Table: formation energy, net spin moment per atom and mean nearest-neighbour distance for crystals of four elements

The following table gives the formation energy, net spin moment per atom and mean nearest-neighbour distance of 13 crystals of four elements. Every value in it was calculated with PBEsol in VASP 6.6.1. These calculations do not tell me whether all of these crystals can be made, and some of them exist only on paper.

| crystal | formation energy (eV/atom) | net moment per atom (μB) | mean nearest-neighbour distance (Å) |
|---|---|---|---|
| Eu2CuAgP2 (P-6m2) | −0.88 | 2.3 | 2.626 |
| Fe2Co2Ni7Cu (P-4m2) | −0.02 | 1.0 | 2.433 |
| MnCoNi3Pt3 (Pmmm) | −0.14 | 1.0 | 2.557 |
| LiPrSO (P4/nmm) | −2.44 | 0.5 | 2.352 |
| In2FeRuO6 (R3) | −1.29 | 0.4 | 2.017 |
| TiVCrN3 (P-3m1) | −1.23 | 0.3 | 2.051 |
| Nb3Al4Co3Cu2 (C222) | −0.02 | 0.2 | 2.551 |
| Sr2RuSnO6 (Fm-3m) | −2.04 | 0.2 | 2.147 |
| NiMoPb2O6 (Fm-3m) | −1.44 | 0.2 | 2.101 |
| ZrHf2MoO8 (P-42m) | −3.13 | 0.2 | 2.050 |
| CoNi2Sn2S2 (C2/m) | −0.45 | 0.1 | 2.304 |
| TiTa2VGe4 (P2/m) | −0.10 | 0.1 | 2.535 |
| CdCoIrSi (P4mm) | −0.33 | 0.0 | 2.489 |

I find the largest mean nearest-neighbour distance for Eu2CuAgP2, at 2.626 Å, and the smallest for In2FeRuO6, at 2.017 Å. Where the mean nearest-neighbour distance is larger, the formation energy is mostly higher as well. Not every pair fits. For Eu2CuAgP2 and Fe2Co2Ni7Cu the mean nearest-neighbour distance is 2.626 Å and 2.433 Å, the formation energy −0.88 eV/atom and −0.02 eV/atom, so Eu2CuAgP2 has the lower formation energy in spite of its larger mean nearest-neighbour distance. With 2.051 Å and 2.050 Å, TiVCrN3 and ZrHf2MoO8 are almost equal in mean nearest-neighbour distance. Their formation energy, however, is −1.23 eV/atom and −3.13 eV/atom.